## Poisson's ratio, Debye temperature, lattice parameter c and elastic constant C11 of crystals of space group R-3

The calculations cover 13 crystals of space group R-3. They were run with MACE-MPA-0+D3(BJ) in MACE. The table collects the resulting Poisson's ratio, Debye temperature, lattice parameter c and elastic constant C11.

```
crystal    Poisson's ratio  elastic Debye temperature (K)    c (Å)  C11 (GPa)
Sc2AlGaO6             0.27                          652.7  13.0111        350
La2AlGaO6             0.29                          544.6  13.2223        320
Li2NbVO6              0.25                          705.7  13.5928        272
ScAlO3                0.29                          771.1  13.8004        360
Li2NbSbO6             0.23                          645.1  13.8062        265
La2TiPbO6             0.35                          311.3  13.8704        233
TaNbAg2O6             0.33                          427.2  13.8741        289
GaInO3                0.32                          491.0  14.2113        302
YAlO3                 0.32                          574.0  14.4305        297
La2SnPbO6             0.31                          297.2  14.6340        180
Sc2GaInO6             0.29                          525.1  14.9407        278
CaPbO3                0.32                          356.4  15.3740        208
NaNbO3                0.28                          430.0  15.6277        180
```

A higher elastic constant C11 usually means a higher Debye temperature in this table. The link is a tendency, not an exact one. La2AlGaO6 and Li2NbVO6 do not fit the tendency. La2AlGaO6 has a higher elastic constant C11 (320 GPa, against 272 GPa for Li2NbVO6). Its Debye temperature is lower all the same (544.6 K, against 705.7 K). We see the same break with GaInO3 and Li2NbSbO6. For GaInO3, the elastic constant C11 is 302 GPa. For Li2NbSbO6, it is 265 GPa. So GaInO3 has the higher elastic constant C11 of the two. Still, its Debye temperature is lower: 491.0 K for GaInO3 and 645.1 K for Li2NbSbO6.